I ran MACE-MPA-0 calculations in MACE for 17 crystals of space group R-3m, and the table gives the resulting elastic constant C13, elastic constant C11 and minimum optical phonon frequency.

| crystal | C13 (GPa) | C11 (GPa) | min. optical phonon at Γ (cm⁻¹) |
|---|---|---|---|
| LuYHg6 | 41.8 | 81.0 | 28.1 |
| Zr2HfNb2O10 | 227.1 | 377.4 | 72.3 |
| FeCo2Ni4 | 110.8 | 344.7 | 63.0 |
| LaTlS2 | 25.5 | 74.4 | 38.2 |
| Hf2CO | 119.9 | 381.4 | 95.3 |
| Pb2SeS | 36.7 | 74.7 | 37.5 |
| Mn2AlInCo4 | 76.5 | 300.0 | 124.2 |
| Ga4InN5 | 94.7 | 359.4 | 64.9 |
| HgSnS2 | 55.8 | 76.0 | 49.0 |
| Mg2AsBr | 19.2 | 84.4 | -40.8 |
| TiPbN2 | 77.2 | 279.6 | -215.6 |
| Sc3NO3 | 105.1 | 233.7 | 125.6 |
| ZnPb3Te4 | 32.3 | 35.9 | -25.6 |
| CsBiO2 | 31.6 | 118.1 | -95.6 |
| Ga3InCd2O8 | 91.2 | 213.3 | 101.4 |
| Al5Ni2 | 70.4 | 125.4 | 55.8 |
| In4CoAu | 50.3 | 110.1 | 58.2 |

Of all the crystals in the table, Sc3NO3 came out with the highest minimum optical phonon frequency, 125.6 cm⁻¹, while TiPbN2 came out with the lowest minimum optical phonon frequency, -215.6 cm⁻¹. Crystals with a higher elastic constant C13 mostly had a higher minimum optical phonon frequency as well. One exception was TiPbN2: its elastic constant C13 was higher than that of LaTlS2 (77.2 GPa against 25.5 GPa), yet its minimum optical phonon frequency was lower (-215.6 cm⁻¹ against 38.2 cm⁻¹). Mn2AlInCo4 and TiPbN2 had nearly the same elastic constant C13 (76.5 GPa and 77.2 GPa) but clearly different minimum optical phonon frequency: 124.2 cm⁻¹ against -215.6 cm⁻¹. The table of phonon frequencies used negative values to mark imaginary frequencies. A structure with one of these was not stable as it stood. The calculations did not establish that every crystal here can be made. Several are known only on paper.